The table lists distance to the site's neighbours and substitution energy for 16 indium-doped crystals, calculated with PET-MAD-S 1.6 in UPET.

```
crystal	crystal structure	defect	mean distance to neighbours (Å)	substitution energy (eV)
Cu2ZnSnS4	I-4	In-doped, cell of 32 atoms	2.47	-0.7
Cu3AuSn4	P2/m	In-doped, cell of 32 atoms	2.77	-0.1
Si2Ge3Sn	P3m1	In-doped, cell of 24 atoms	2.57	0.1
Li2Ga4PtRh	R-3m	In-doped, +2% biaxial strain in the (0001) plane, cell of 32 atoms	2.91	0.1
ZrSnSe4	–	In-doped, sheet, cell of 36 atoms	2.77	0.1
SiGe	Imm2	In-doped, cell of 30 atoms	2.57	0.6
HfTiNi2Sn2	Pmn2_1	In-doped, cell of 24 atoms	2.83	0.7
MgZn2	P6_3/mmc	In-doped, cell of 36 atoms	3.08	0.7
Y5Si3	P6_3/mcm	In-doped, cell of 32 atoms	3.28	0.8
Al7Cu	C2/m	In-doped, cell of 24 atoms	2.87	0.8
Nb6BiSb	Pm-3	In-doped, cell of 32 atoms	2.98	1.1
Si2GeC	Pmm2	In-doped, cell of 32 atoms	2.26	1.2
La4Sb3	I-43d	In-doped, cell of 28 atoms	3.34	1.7
BaSnO3	cubic perovskite	In-doped, cell of 40 atoms	2.13	2.0
Cr3Si	Pm-3n	In-doped, cell of 32 atoms	2.61	3.5
MgZnO2	Cm	In-doped, cell of 24 atoms	2.09	3.8
```

- In-doped La4Sb3 tops the table in distance to the site's neighbours with 3.34 Å, while In-doped MgZnO2 comes last with 2.09 Å.
- Knowing the distance to the site's neighbours of a crystal in this table tells little about its substitution energy.
- For In-doped Si2Ge3Sn and In-doped Cr3Si the distance to the site's neighbours is almost the same, 2.57 Å and 2.61 Å, but the substitution energies differ clearly, at 0.1 eV and 3.5 eV.

Here the defects carry no charge, and their energies refer to exchange of atoms with the pure elements.